The table lists formation energy and mean nearest-neighbour distance for 19 crystals that contain aluminium, calculated with PW91 in VASP 6.6.1.

| crystal | formation energy (eV/atom) | mean nearest-neighbour distance (Å) |
|---|---|---|
| ScAlO3 (cubic perovskite) | -2.9620 | 1.972 |
| Al3InO6 (R3) | -2.7015 | 1.910 |
| ScAlGa2N4 (Pm) | -0.9913 | 1.947 |
| YAlGa2N4 (Pm) | -0.8858 | 1.960 |
| SrAl2B2Se7 (R32) | -0.6444 | 2.138 |
| TiAl2Rh (P4/mmm) | -0.6409 | 2.767 |
| AlNi (Pnma) | -0.5768 | 2.463 |
| AlCo2Si2 (P-3m1) | -0.5381 | 2.292 |
| ZrAl8Co4 (I4/mmm) | -0.5371 | 2.528 |
| TaAl2Rh (P4/mmm) | -0.4685 | 2.778 |
| Al6CoNi2 (I4/mmm) | -0.4377 | 2.448 |
| CaAl2GaAs (P3m1) | -0.4358 | 2.640 |
| Nb6AlIr (Pm-3) | -0.3263 | 2.656 |
| AlGa2As2N (Imm2) | -0.3138 | 2.242 |
| NbAl6W (Cmmm) | -0.2750 | 2.710 |
| LiAlGe (P4/nmm) | -0.2607 | 2.635 |
| AlGaSbAs (P3m1) | -0.2447 | 2.549 |
| Nb2Al (P6_3/mmc) | -0.1968 | 2.715 |
| AlMo (R-3m) | -0.0205 | 2.785 |

The largest mean nearest-neighbour distance belongs to AlMo (2.785 Å), the smallest mean nearest-neighbour distance to Al3InO6 (1.910 Å). On the whole, mean nearest-neighbour distance follows formation energy: the higher the formation energy, the larger the mean nearest-neighbour distance, with exceptions.

AlGa2As2N and TiAl2Rh go against this: AlGa2As2N has the higher formation energy (-0.3138 eV/atom against -0.6409 eV/atom) but the smaller mean nearest-neighbour distance (2.242 Å against 2.767 Å). Likewise, AlGaSbAs has a higher formation energy than TaAl2Rh (-0.2447 eV/atom vs. -0.4685 eV/atom) but a smaller mean nearest-neighbour distance (2.549 Å vs. 2.778 Å).

These results do not tell whether every crystal here can be made, and some exist only on paper.